Results for crystals that contain sulfur: band gap and effective hole mass

Below are the band gap and effective hole mass of 10 crystals that contain sulfur. They were calculated, not measured. The method was AM05, and the program was VASP. The calculations used structures relaxed earlier with PBEsol. Unlike the other columns, the mean atomic mass is fixed by the formula.

```
crystal             band gap (eV)  mean atomic mass (u)  hole mass (mₑ)
Ge3Te2S (Cm)                  0.4                 84.19             0.1
MgPb2Se2S (Cmc2_1)            1.0                104.78             0.2
LiGaS2 (Pmn2_1)               1.5                 35.20             1.1
MgS (P6_3mc)                  3.5                 28.18             0.8
Zn5Te3S2 (R3m)                0.4                 77.38             0.2
Zn2Cd2TeSe2S (P3)             1.0                 84.15             0.3
BaCa2S3 (P-3m1)               1.9                 52.28             0.5
RbLaHf2S6 (P4/mmm)            0.4                 77.37             0.7
Cd4TeS3 (Cm)                  0.5                 84.18             0.3
MgCd2Se2S (Cmc2_1)            1.5                 73.19             0.4
```

The largest effective hole mass in the table belongs to LiGaS2, with 1.1 mₑ. The smallest belongs to Ge3Te2S, with 0.1 mₑ. The effective hole mass and the mean atomic mass tend to move in opposite directions. This holds for most entries.

Compare Cd4TeS3 with Zn5Te3S2. Cd4TeS3 has the larger effective hole mass of the two, 0.3 mₑ against 0.2 mₑ. Its mean atomic mass is still higher, 84.18 u against 77.38 u. This pair is an exception. The 4 crystals that contain tellurium have a mean effective hole mass of 0.2 mₑ. The others have a mean of 0.6 mₑ.